For 8 films that contain sulfur, the table lists minimum direct gap, ionisation energy and electron affinity as calculated at the PBEsol level in Quantum ESPRESSO. The geometries come from a prior relaxation with PBE.

| crystal | crystal structure | film | minimum direct gap (eV) | ionisation energy (eV) | electron affinity (eV) |
|---|---|---|---|---|---|
| Li2S(111) | antifluorite | 16.5 Å | 3.593 | 4.656 | 1.2 |
| ScAgS2(11-20) | R3m | 7.5 Å | 1.747 | 5.823 | 4.1 |
| Cd3TeSeS(100) | Imm2 | 4.4 Å | 1.585 | 5.428 | 3.8 |
| CdHgS2(11-20) | R3m | 4.2 Å | 1.560 | 5.828 | 4.3 |
| Al2CS(11-20) | R3m | 10.4 Å | 0.900 | 4.817 | 3.9 |
| ZnHg4S5(11-20) | R3m | 8.3 Å | 0.875 | 5.741 | 4.9 |
| Ge2TeS(010) | Cm | 16.1 Å | 0.866 | 4.932 | 4.1 |
| Cd5Te3S2(110) | – | 12 Å, S at the surface | 0.744 | 5.448 | 4.7 |

Where the electron affinity is larger, the minimum direct gap tends to be smaller. ScAgS2(11-20) and Al2CS(11-20) go against this: ScAgS2(11-20) has the larger electron affinity of the two (4.1 eV against 3.9 eV), yet its minimum direct gap is larger (1.747 eV against 0.900 eV). Of all entries, Li2S(111) shows the largest minimum direct gap (3.593 eV) and Cd5Te3S2(110) the smallest (0.744 eV).